Single layers and their minimum direct gap and effective hole mass

Let's start with the table. It has 17 single layers, and the minimum direct gap and effective hole mass for each come from calculations with rev-vdW-DF2 in VASP.

```json
[
  {"crystal": "Sb2Se3", "minimum direct gap (eV)": 0.9, "hole mass (mₑ)": 0.611},
  {"crystal": "PbC2O4", "minimum direct gap (eV)": 3.0, "hole mass (mₑ)": 2.236},
  {"crystal": "Ge3SnSe4", "minimum direct gap (eV)": 1.2, "hole mass (mₑ)": 0.201},
  {"crystal": "HfSe2", "minimum direct gap (eV)": 1.4, "hole mass (mₑ)": 0.174},
  {"crystal": "ZnSnTe2", "minimum direct gap (eV)": 1.1, "hole mass (mₑ)": 0.181},
  {"crystal": "GaInS2", "minimum direct gap (eV)": 2.0, "hole mass (mₑ)": 3.349},
  {"crystal": "W4Se7S", "minimum direct gap (eV)": 1.6, "hole mass (mₑ)": 0.453},
  {"crystal": "Pb2TeSe", "minimum direct gap (eV)": 0.9, "hole mass (mₑ)": 0.138},
  {"crystal": "Sb4Se3S3", "minimum direct gap (eV)": 1.1, "hole mass (mₑ)": 0.340},
  {"crystal": "Bi2Sb2Te5S", "minimum direct gap (eV)": 1.0, "hole mass (mₑ)": 0.443},
  {"crystal": "W2SeS3", "minimum direct gap (eV)": 1.8, "hole mass (mₑ)": 0.438},
  {"crystal": "MoO3", "minimum direct gap (eV)": 2.5, "hole mass (mₑ)": 1.194},
  {"crystal": "Hf2SnS6", "minimum direct gap (eV)": 1.6, "hole mass (mₑ)": 0.410},
  {"crystal": "Zr2Se3S", "minimum direct gap (eV)": 0.5, "hole mass (mₑ)": 0.187},
  {"crystal": "In4Te2SeS", "minimum direct gap (eV)": 0.9, "hole mass (mₑ)": 0.213},
  {"crystal": "Hf2Se3S", "minimum direct gap (eV)": 0.6, "hole mass (mₑ)": 0.186},
  {"crystal": "PbI2", "minimum direct gap (eV)": 2.9, "hole mass (mₑ)": 1.179}
]
```

- So effective hole mass and minimum direct gap tend to rise together, and a larger effective hole mass generally means a larger minimum direct gap.
- Against the trend, Sb2Se3 has a larger effective hole mass than HfSe2, 0.611 mₑ against 0.174 mₑ, and a minimum direct gap that is smaller, 0.9 eV against 1.4 eV.
- Another case of the same kind is In4Te2SeS next to ZnSnTe2. Here In4Te2SeS sits at 0.213 mₑ in effective hole mass and ZnSnTe2 at 0.181 mₑ, so In4Te2SeS is the one whose effective hole mass is larger. Even so, In4Te2SeS has a minimum direct gap of 0.9 eV, which is smaller than the 1.1 eV of ZnSnTe2.
- Take the 3 crystals that contain lead. Their mean minimum direct gap is 2.3 eV. For the remaining crystals it's 1.3 eV.